I run PBEsol calculations in Elk for 10 crystals that contain potassium, and the table shows the resulting band gaps. I relaxed the crystal structures beforehand with PBE, a different method from the one behind these values. The mean atomic mass is taken from the formula, not from the calculations.

\begin{tabular}{lrr}
\hline
crystal & mean atomic mass (u) & band gap (eV) \\
\hline
KNa (CsCl type) & 31 & 0.00 \\
KNbO3 (Amm2) & 36 & 2.15 \\
KNbO3 (P4mm) & 36 & 1.52 \\
K3P (P6\_3/mmc) & 37 & 0.19 \\
KYS2 (R-3m) & 48 & 2.25 \\
RbKSn2O3 (R-3m) & 59 & 1.12 \\
KCu4As2 (R-3m) & 63 & 0.00 \\
K3I2Br (P-3m1) & 75 & 3.66 \\
KAgPdBr4 (Pmmm) & 82 & 0.75 \\
KNi2Hg9 (P6/mmm) & 163 & 0.00 \\
\hline
\end{tabular}

Between the mean atomic mass and the band gap, this table shows no clear relation.